**Data set: films that contain germanium and their work function and density of states near the Fermi level**

This exercise uses calculated data for 7 films that contain germanium. The table gives work function and density of states near the Fermi level, obtained with SCAN in GPAW. Before these calculations, all structures had been relaxed with PBE.

```
crystal,crystal structure,film,work function (eV),DOS within 0.2 eV of the Fermi level (states/eV per atom)
PtW2Si2Ge(110),–,"9 Å, Pt at the surface",5.10,0.606
CoAuGe2(100),Pmn2_1,7.3 Å,4.71,0.522
WSiGe(110),I4mm,11.6 Å,4.42,0.578
YAuGe(11-20),P6_3mc,6.7 Å,4.30,0.563
NaAlGe(100),P4/nmm,6.3 Å,3.72,0.292
BaPtGe(001),P2_13,13.7 Å,3.00,0.405
YGe(010),Cmcm,21.5 Å,2.62,0.506
```

Compare any two crystals in the table. In most cases, the one with the higher density of states near the Fermi level also has the larger work function. YGe(010) and NaAlGe(100) run against this tendency. Although YGe(010) has the higher density of states near the Fermi level (0.506 states/eV per atom, compared with 0.292 states/eV per atom for NaAlGe(100)), its work function of 2.62 eV is smaller than the 3.72 eV of NaAlGe(100). The work function ranges from 2.62 eV for YGe(010) to 5.10 eV for PtW2Si2Ge(110). So PtW2Si2Ge(110) has the largest value, and YGe(010) has the smallest.